# Calculated formation energy, elastic constant C33 and elastic constant C12 for crystals of space group I4/mmm

The table holds calculated formation energy, elastic constant C33 and elastic constant C12. It covers 10 crystals of space group I4/mmm. The calculations used MACE-MPA-0 in MACE.

| crystal | formation energy (eV/atom) | C33 (GPa) | C12 (GPa) |
|---|---|---|---|
| NiIrRu2 | 0.07 | 494.87 | 220.73 |
| NiCuIr2 | 0.15 | 288.14 | 215.46 |
| ZrHf2CN2 | -1.58 | 547.50 | 173.23 |
| Al2SeO2 | -1.94 | 187.32 | 105.99 |
| Co4IrSi10 | -0.49 | 229.02 | 92.39 |
| Ba3Sc2O6 | -3.17 | 158.20 | 89.55 |
| MgAu2 | -0.48 | 156.40 | 84.95 |
| Sr2TiO4 | -3.19 | 203.33 | 62.77 |
| Mg4ZnO5 | -2.55 | 251.34 | 56.23 |
| ZnPb2Se3 | -0.46 | 23.02 | 24.46 |

- The elastic constant C12 and the elastic constant C33 tend to rise together. A higher elastic constant C12 usually comes with a higher elastic constant C33.
- An exception: Al2SeO2 has a higher elastic constant C12 than Mg4ZnO5 (105.99 GPa against 56.23 GPa). Its elastic constant C33 is lower all the same (187.32 GPa against 251.34 GPa).
- Ba3Sc2O6 is also an exception. Its elastic constant C12 is higher than that of Sr2TiO4, 89.55 GPa against 62.77 GPa. Yet its elastic constant C33 is lower: 158.20 GPa against 203.33 GPa.
- Of all entries, ZrHf2CN2 has the highest elastic constant C33: 547.50 GPa. At the other end is ZnPb2Se3, with 23.02 GPa.